For 9 crystals that contain oxygen, I calculated the band gaps with PBE as implemented in ABINIT 10.8.3. The results are collected in the following table. All calculations used structures that had previously been relaxed with r2SCAN. The column with the mean atomic mass is determined by the formula of each crystal rather than by the calculations.

| crystal | structure | mean atomic mass (u) | band gap (eV) |
|---|---|---|---|
| Cs2O | R-3m | 93.9 | 0.97 |
| BaSrTi2O6 | P4/mmm | 41.7 | 1.87 |
| CsAlSiO4 | P6_3 | 36.0 | 4.84 |
| HfTi2SiO8 | Pmmm | 35.9 | 1.32 |
| SrZrAl2O6 | I-42m | 32.9 | 2.87 |
| ZrSiO4 | I4_1/amd | 30.6 | 4.69 |
| KAlSiO4 | P6_3 | 22.6 | 4.71 |
| Al2O3 | R-3c | 20.4 | 6.32 |
| SiO2 | I-42d | 20.0 | 5.89 |

Al2O3 has the largest band gap in the table, at 6.32 eV, while the smallest band gap, 0.97 eV, belongs to Cs2O. As a rule, though with some exceptions, I find a smaller band gap for crystals whose mean atomic mass is higher. This does not hold for CsAlSiO4 and SrZrAl2O6. Although the mean atomic mass of CsAlSiO4 is higher (36.0 u compared with 32.9 u), its band gap of 4.84 eV is larger than the 2.87 eV of SrZrAl2O6. The mean atomic mass of CsAlSiO4 (36.0 u) is close to that of HfTi2SiO8 (35.9 u), whereas the band gap is 4.84 eV for CsAlSiO4 and 1.32 eV for HfTi2SiO8.